# Results for crystals that contain germanium: density and effective hole mass

With VASP, the density and effective hole mass were computed at the r2SCAN level for 12 crystals that contain germanium, which are collected in the following table.

| crystal | structure | density (g/cm³) | hole mass (mₑ) |
|---|---|---|---|
| Cs2GeH6 | Fm-3m | 3.6 | 1.56 |
| Hf2GeO6 | P-3m1 | 9.6 | 1.00 |
| ZrHf2Ge2O10 | R3m | 8.3 | 1.07 |
| MgCu2GeSe4 | I-4 | 5.0 | 0.30 |
| Ba6GeO8 | Fm-3m | 5.6 | 1.15 |
| HfGeSn2O8 | I-4m2 | 7.0 | 1.69 |
| ZrTi2Ge3O9 | P4/mmm | 4.9 | 1.56 |
| Mg2SiGeN4 | P2_1 | 3.8 | 1.61 |
| Si3Ge2 | Imm2 | 3.6 | 0.18 |
| Mg4Si3GeN8 | P1 | 3.5 | 1.56 |
| Sc2ZnGeO6 | P-6m2 | 4.7 | 1.07 |
| TlGeI3 | cubic perovskite | 5.5 | 0.03 |

The highest density in the table is found for Hf2GeO6 (9.6 g/cm³), the lowest for Mg4Si3GeN8 (3.5 g/cm³). When the crystals are ordered by effective hole mass, the values of the density show no clear trend. Of the crystals listed, 3 contain hafnium. Their mean density is 8.3 g/cm³, against 4.5 g/cm³ for the remaining entries.

Calculations like these leave open whether all of the crystals can be made, and some of them exist only on paper.